Barium vacancies in crystals that contain oxygen with their computed maximum atomic spin moment, maximum gap near the Fermi level and defect formation energy

Here you will find 8 barium vacancies in crystals that contain oxygen with their maximum atomic spin moment, maximum gap near the Fermi level and defect formation energy, each value calculated using PBE as implemented in VASP 6.6.1.

```
crystal       crystal structure                                      defect  max. spin moment of an atom (μB)  max. gap near the Fermi level (eV)  defect formation energy (eV)
Ba2MgWO6                  Fm-3m                Ba vacancy, cell of 29 atoms                              0.18                                 2.8                         8.624
Ba2ZrTiO6                 Fm-3m                Ba vacancy, cell of 29 atoms                              0.13                                 2.2                         8.432
BaZrO3                   I4/mcm                Ba vacancy, cell of 29 atoms                              0.12                                 3.2                         8.241
Ba2NaCu2AgO4                P-1                Ba vacancy, cell of 29 atoms                              0.24                                 1.7                         4.815
Ba2TiO4                  I4/mmm                Ba vacancy, cell of 34 atoms                              0.15                                 1.9                         7.340
BaTiO3                      R3m                Ba vacancy, cell of 34 atoms                              0.12                                 2.5                         8.512
Ba2ZrO4                  I4/mmm                Ba vacancy, cell of 34 atoms                              0.20                                 3.3                         7.346
Ba2MnO3                    C2/c  Ba vacancy (site 1 of 2), cell of 23 atoms                              4.03                                 0.3                         2.339
```

By and large, the defect formation energy and the maximum atomic spin moment move in opposite directions here: where the defect formation energy is higher, the maximum atomic spin moment is usually smaller. The Ba vacancy in Ba2MgWO6 runs against this trend. Its defect formation energy is higher than that of the Ba vacancy in BaZrO3 (8.624 eV against 8.241 eV), yet its maximum atomic spin moment is larger (0.18 μB against 0.12 μB).

Defect energies are given for neutral defects, with atoms exchanged with the pure elements.